For 6 crystals of space group Pm-3, we calculated the phonon-limited resistivity at 300 K and lattice parameter a with r2SCAN, using the unnamed plane-wave code. The results are collected in the table below.

```
crystal	resistivity from phonons at 300 K (μΩ cm)	a (Å)
Ta7Ir	53.82	5.21
TaW7	22.09	5.08
W7Mo	13.29	5.05
IrW7	34.09	5.02
IrMo7	31.85	4.99
CuPtMo6	41.86	4.94
```

The phonon-limited resistivity at 300 K ranges from 13.29 μΩ cm for W7Mo to 53.82 μΩ cm for Ta7Ir. The phonon-limited resistivity at 300 K and the lattice parameter a vary largely independently of each other across the table. Splitting the table, we find a mean phonon-limited resistivity at 300 K of 23.16 μΩ cm for the 3 crystals that contain tungsten and of 42.51 μΩ cm for all others.